For 11 crystals of space group Pm I ran PET-MAD-S 1.6 calculations in UPET 0.3.1. The table shows the resulting mean nearest-neighbour distance and density. The mean atomic mass column comes straight from the chemical formula, not from the calculations.

```
crystal        mean nearest-neighbour distance (Å)  mean atomic mass (u)  density (g/cm³)
In4Ag3Sb                                    2.8265                   113             7.91
YSc3Al2N6                                   2.0349                    30             4.33
HfNb3Si2Ge2                                 2.5499                    82             8.40
Si5Ge6Sn                                    2.4140                    58             4.27
AlB3N4                                      1.5326                    14             3.15
ZnCd3Te2S2                                  2.5544                    90             5.28
Ga2In3Tl3C6                                 2.1463                    84             8.09
Ga2In2SbAsP2                                2.4634                    78             5.09
Zn4Hg4Te4SeS3                               2.5515                   109             6.61
AlBSbAs                                     2.2603                    59             4.68
Pd3PtSiGe3                                  2.4784                    95             9.91
```

In4Ag3Sb has the largest mean nearest-neighbour distance in the table at 2.8265 Å, and AlB3N4 has the smallest mean nearest-neighbour distance at 1.5326 Å. As a rough trend, the entries with a larger mean nearest-neighbour distance also have a higher mean atomic mass. It doesn't hold for every pair. For Si5Ge6Sn I get a mean nearest-neighbour distance of 2.4140 Å and a mean atomic mass of 58 u, for Ga2In3Tl3C6 a mean nearest-neighbour distance of 2.1463 Å and a mean atomic mass of 84 u, so Si5Ge6Sn has the larger mean nearest-neighbour distance but its mean atomic mass is lower.